The following table summarises calculated estimated Vickers hardness and elastic constant C44 for 10 elemental crystals, obtained with r2SCAN in the unnamed code.

```
crystal  structure  estimated Vickers hardness (GPa)  C44 (GPa)
Sn        P6_3/mmc                                 4      20.63
Sn             R-3                                 4      25.55
Sn         diamond                                 4      31.80
Ge        P6_3/mmc                                 8      44.64
Si        P6_3/mmc                                10      53.71
Si             R-3                                11      70.35
Si         diamond                                10      81.32
C           I4/mmm                                67     472.32
C         P6_3/mmc                                84     488.16
C          diamond                                83     587.06
```

At 587.06 GPa, the elastic constant C44 of C (diamond) is highest among these crystals, and at 20.63 GPa, that of Sn (P6_3/mmc) is lowest. Sorting the crystals by estimated Vickers hardness reveals a general tendency for the elastic constant C44 to be higher where the estimated Vickers hardness is higher. Comparing Si (R-3) with Si (diamond) shows a departure from the tendency: Si (R-3) has the higher estimated Vickers hardness (11 GPa versus 10 GPa) but the lower elastic constant C44 (70.35 GPa versus 81.32 GPa). For the 3 crystals that contain carbon, the elastic constant C44 averages 515.85 GPa. The remaining entries average 46.86 GPa.